Calculated ionisation energy and band gap for films with (110) faces

With HSE06 in VASP, we calculate the ionisation energy and band gap of 15 films with (110) faces and list them below. Before these calculations, we relax the crystal structures with PBEsol.

```
crystal          crystal structure                    film  ionisation energy (eV)  band gap (eV)
HfPtGe(110)           half-Heusler                  10.8 Å                    4.45          0.325
PdF4(110)                   I4_1md                   9.3 Å                   10.27          1.502
Cs2PtI2Br4(110)                  –   8 Å, I at the surface                    6.29          1.748
HgS(110)               zinc blende                   6.2 Å                    6.07          1.762
SnSe(110)                rock salt                   4.2 Å                    5.17          1.767
Pb2SeS(110)                 P4/mmm                   6.0 Å                    4.64          1.991
SrTe(110)                        –  9 Å, Sr at the surface                    4.71          2.466
ZnTe(110)              zinc blende                  17.2 Å                    5.63          2.549
La2YCu3O6(110)                C2/m                   3.6 Å                    5.00          3.173
KH(110)                  rock salt                   7.9 Å                    4.11          3.235
YbH2(110)                     Pnma                   7.4 Å                    5.23          3.600
CdCN2(110)                   I-42d                   3.4 Å                    6.12          3.704
LiH(110)                 rock salt                   5.6 Å                    5.15          4.216
YVO4(110)                 I4_1/amd                   7.5 Å                    8.54          4.245
NaI(110)                 rock salt                   4.5 Å                    6.51          4.431
```

The band gap does not follow the ionisation energy in any clear way across these crystals. For SnSe(110) and YbH2(110), the ionisation energy is almost equal at 5.17 eV and 5.23 eV, whereas the band gap comes to 1.767 eV and 3.600 eV. NaI(110) has the largest band gap in the table, 4.431 eV, and HfPtGe(110) has the smallest band gap, 0.325 eV.